The following table contains the layer spacing, interlayer binding energy and mean nearest-neighbour distance of 7 sheets that contain indium. None of the values are measured. They were obtained from calculations with PET-MAD-S 1.6+D3(BJ) in UPET 0.3.1.

```
crystal                           form  layer spacing (Å)  binding energy of the two layers (J/m²)  mean nearest-neighbour distance (Å)
GaInS2          turned 180°, S over Ga              7.972                                     0.31                                2.433
GaInSe2  turned 180°, Se over a hollow              8.129                                     0.28                                2.559
In2SeS         turned 180°, Se over In              8.310                                     0.30                                2.584
InSe              parallel, Se over In              8.413                                     0.29                                2.644
GaInSeS            parallel, S over Se              8.740                                     0.17                                2.493
GaInTe2           parallel, Te over Te              9.480                                     0.15                                2.683
InTe           turned 180°, Te over Te              9.716                                     0.16                                2.813
```

Of all the entries, GaInS2 shows the smallest mean nearest-neighbour distance and InTe the largest, with values of 2.433 Å and 2.813 Å respectively. Crystals with a larger layer spacing tend to have a larger mean nearest-neighbour distance as well, although the relation is not strict. A case that does not fit is that of GaInSeS and In2SeS. The layer spacing is 8.740 Å for GaInSeS and 8.310 Å for In2SeS, and the mean nearest-neighbour distance is 2.493 Å and 2.584 Å, so the crystal with the larger layer spacing here has the smaller mean nearest-neighbour distance.